## Maximum zone-centre phonon frequency without LO shift, mean nearest-neighbour distance, density and minimum optical phonon frequency for crystals of space group P3m1

The maximum zone-centre phonon frequency without LO shift, mean nearest-neighbour distance, density and minimum optical phonon frequency of 10 crystals of space group P3m1 in this table come from MACE-MPA-0 calculations in MACE.

| crystal | max. phonon at Γ, no LO shift (cm⁻¹) | mean nearest-neighbour distance (Å) | density (g/cm³) | min. optical phonon at Γ (cm⁻¹) |
|---|---|---|---|---|
| CaLiLaHf3O9 | 825.10 | 2.08 | 6.8 | -180.47 |
| BaSrCaMgGe2O8 | 793.87 | 1.94 | 4.7 | -167.14 |
| YSc3Ga2N6 | 618.23 | 2.23 | 5.4 | -142.79 |
| Ta2VWC2 | 604.18 | 2.13 | 13.3 | 62.26 |
| BeCd5Se3S3 | 529.93 | 2.50 | 4.8 | 21.65 |
| NbVC | 515.89 | 2.09 | 6.9 | 166.39 |
| HfTa3P2C2 | 416.26 | 2.36 | 12.1 | 49.47 |
| TiRu6Si3Ge3 | 415.81 | 2.45 | 8.2 | -129.15 |
| Ni2Pt2RuSi4 | 376.78 | 2.36 | 8.9 | 26.61 |
| Ga6As5P | 339.43 | 2.46 | 4.9 | 37.16 |

A smaller mean nearest-neighbour distance is mostly found in crystals whose maximum zone-centre phonon frequency without LO shift is higher. The trend fails for BeCd5Se3S3 against Ni2Pt2RuSi4. Maximum zone-centre phonon frequency without LO shift: 529.93 cm⁻¹ and 376.78 cm⁻¹. Mean nearest-neighbour distance: 2.50 Å and 2.36 Å. So BeCd5Se3S3 has the higher maximum zone-centre phonon frequency without LO shift, yet its mean nearest-neighbour distance is larger. The tendency also fails for YSc3Ga2N6 and NbVC. With 618.23 cm⁻¹ against 515.89 cm⁻¹, YSc3Ga2N6 has the higher maximum zone-centre phonon frequency without LO shift, while its mean nearest-neighbour distance is larger: 2.23 Å against 2.09 Å.

A negative frequency in the table marks an imaginary mode. Such a mode means the structure is unstable as given.